## Calculated net spin moments per atom for crystals of space group P-3m1

I ran PBE calculations in SIESTA 5.4.2 for 9 crystals of space group P-3m1, and the table collects the resulting net spin moments per atom. For the structures themselves, a relaxation with PBEsol was done first, and these calculations start from it. Unlike the other columns, the mean atomic mass does not depend on the calculations. It is given by the formula.

| crystal | net moment per atom (μB) | mean atomic mass (u) |
|---|---|---|
| LiFeS2 | 0.0 | 31.73 |
| MnMoP2 | 0.4 | 53.21 |
| Co2NiCu3 | 0.6 | 61.20 |
| Ni5Pd | 0.6 | 66.65 |
| Ti4Ta2CrAlC4 | 0.2 | 56.70 |
| TiCrSe2 | 0.9 | 64.45 |
| AlFe2Co3 | 1.6 | 52.58 |
| Na2NiGeO4 | 0.1 | 30.16 |
| MnCrTe2 | 1.8 | 90.53 |

If you compare net spin moments per atom and mean atomic masses, the crystals with the larger net spin moments per atom mostly also have the higher mean atomic masses. The trend does not hold everywhere. AlFe2Co3 has a larger net spin moment per atom than Co2NiCu3 (1.6 μB vs. 0.6 μB), and still its mean atomic mass (52.58 u) is lower than that of Co2NiCu3 (61.20 u). Of all the entries, MnCrTe2 comes out with the largest net spin moment per atom (1.8 μB) and LiFeS2 with the smallest (0.0 μB).